Data set: band gaps of crystals of three elements

For 8 crystals of three elements, we report the band gaps as obtained from calculations with LDA, run in VASP. Structural relaxation was done in a separate, earlier step with PBE, and the values here were computed on the resulting structures. No calculation is needed for the mean atomic mass, which is obtained from the composition given by the formula.

\begin{tabular}{lrrr}
\hline
crystal & structure & band gap (eV) & mean atomic mass (u) \\
\hline
AgPtRu4 & P4/mmm & 0.0 & 118 \\
Pd4SiGe & P-6m2 & 0.0 & 88 \\
Sc5PtSb3 & P6\_3/mcm & 0.0 & 87 \\
WSiC2 & P3m1 & 0.0 & 59 \\
ScIn5N6 & Pmm2 & 0.2 & 59 \\
InAlN2 & R-3m & 1.7 & 42 \\
Si2GeN4 & R3m & 2.4 & 26 \\
TiSi3C4 & P3m1 & 1.0 & 23 \\
\hline
\end{tabular}

As a rule, though not without exceptions, the crystals whose mean atomic mass is higher are those whose band gap is smaller. Set against TiSi3C4, InAlN2 breaks the pattern: with 42 u its mean atomic mass is higher than the 23 u of TiSi3C4, but with 1.7 eV its band gap is larger than the 1.0 eV of TiSi3C4. Averaged over the 3 crystals that contain nitrogen, the band gap is 1.4 eV. For the remaining crystals the mean is 0.2 eV.